A survey of outward shift of the neighbours, defect formation energy and gap between filled and empty levels in point defects in crystals that contain scandium

Here we compare 13 point defects in crystals that contain scandium in terms of their outward shift of the neighbours, defect formation energy and gap between filled and empty levels. The values were computed with PBEsol, using VASP 6.6.1.

| crystal | crystal structure | defect | mean outward shift of neighbours (Å) | defect formation energy (eV) | gap between filled and empty levels (eV) |
|---|---|---|---|---|---|
| Sc2GaInO6 | P-3m1 | Ga-on-Sc antisite, cell of 30 atoms | -0.08 | 3.6 | 2.088 |
| ScAl4InN6 | P3m1 | Sc-on-Al antisite (site 3 of 4), cell of 36 atoms | 0.14 | -0.4 | 1.743 |
| Sc2AlIn2N5 | R3m | In-on-Al antisite, cell of 40 atoms | 0.11 | 2.9 | 0.928 |
| ScGaIn2N4 | P3m1 | In-on-Ga antisite, cell of 32 atoms | 0.14 | 0.7 | 0.657 |
| ScGaN2 | P3m1 | Sc vacancy, cell of 35 atoms | 0.06 | 10.1 | 0.465 |
| ScInO3 | P6_3/mmc | O vacancy (3-fold site), cell of 29 atoms | 0.00 | 6.4 | 0.136 |
| Sc3AlN4 | R-3m | Sc-on-Al antisite, cell of 32 atoms | 0.06 | -1.3 | 0.026 |
| YSc5N6 | P2/m | N vacancy (site 3 of 4), cell of 23 atoms | 0.06 | 3.6 | 0.000 |
| ScInCu2O4 | P-3m1 | In vacancy, cell of 31 atoms | 0.18 | 6.0 | 0.000 |
| Sc3C2F | P-3m1 | C vacancy, cell of 23 atoms | 0.07 | 1.5 | 0.000 |
| ScAlN2 | Cm | N vacancy (site 1 of 6), cell of 35 atoms | 0.07 | 3.9 | 0.000 |
| ScNbGe2O8 | I-4 | Nb-on-Ge antisite (site 1 of 2), cell of 24 atoms | 0.09 | -2.2 | 0.000 |
| Sc5Al2N7 | C2/m | Sc vacancy (site 2 of 3), cell of 41 atoms | 0.11 | 9.1 | 0.000 |

The 6 crystals that contain indium have a mean gap between filled and empty levels of 0.925 eV, the others one of 0.070 eV. The gap between filled and empty levels does not follow the defect formation energy in any recognisable way across this set.